# Calculated minimum optical phonon frequency, mean nearest-neighbour distance and maximum zone-centre phonon frequency without LO shift for crystals that contain bismuth

Calculations with MACE-MPA-0 in MACE 0.3.16 gave the minimum optical phonon frequency, mean nearest-neighbour distance and maximum zone-centre phonon frequency without LO shift of the 9 crystals that contain bismuth listed here.

| crystal | structure | min. optical phonon at Γ (cm⁻¹) | mean nearest-neighbour distance (Å) | max. phonon at Γ, no LO shift (cm⁻¹) |
|---|---|---|---|---|
| GaBiO3 | Cm | 74.41 | 1.982 | 582.4 |
| Li2ScBiS4 | C2/m | 65.61 | 2.643 | 298.8 |
| NbBiO4 | I4_1/a | 65.33 | 1.996 | 722.3 |
| AgBiS2 | R-3m | 52.87 | 2.822 | 240.7 |
| Al2Ga3Bi2As3 | R3m | 28.37 | 2.551 | 332.8 |
| Zn4Bi3Sb | P-6m2 | 27.83 | 2.789 | 166.8 |
| LiPt4Bi2P | P4/mmm | -55.00 | 2.608 | 288.6 |
| ScBiO3 | I4/mcm | -200.49 | 2.160 | 706.0 |
| LuAl2BiO6 | Fm-3m | -286.33 | 2.025 | 835.0 |

As a tendency, the mean nearest-neighbour distance was smaller for crystals with a higher maximum zone-centre phonon frequency without LO shift. LuAl2BiO6 and GaBiO3 did not follow this tendency. LuAl2BiO6 had the higher maximum zone-centre phonon frequency without LO shift of the two (835.0 cm⁻¹ against 582.4 cm⁻¹), but its mean nearest-neighbour distance of 2.025 Å was larger than the 1.982 Å of GaBiO3. Of the entries, 4 contain oxygen. Their mean maximum zone-centre phonon frequency without LO shift was 711.4 cm⁻¹, compared with 265.5 cm⁻¹ for the others. A negative value in the phonon table stood for an imaginary frequency. This was read as a sign that the structure was not stable in the given form. Whether each of these crystals can actually be made was not shown by the calculations. Some of them exist only on paper.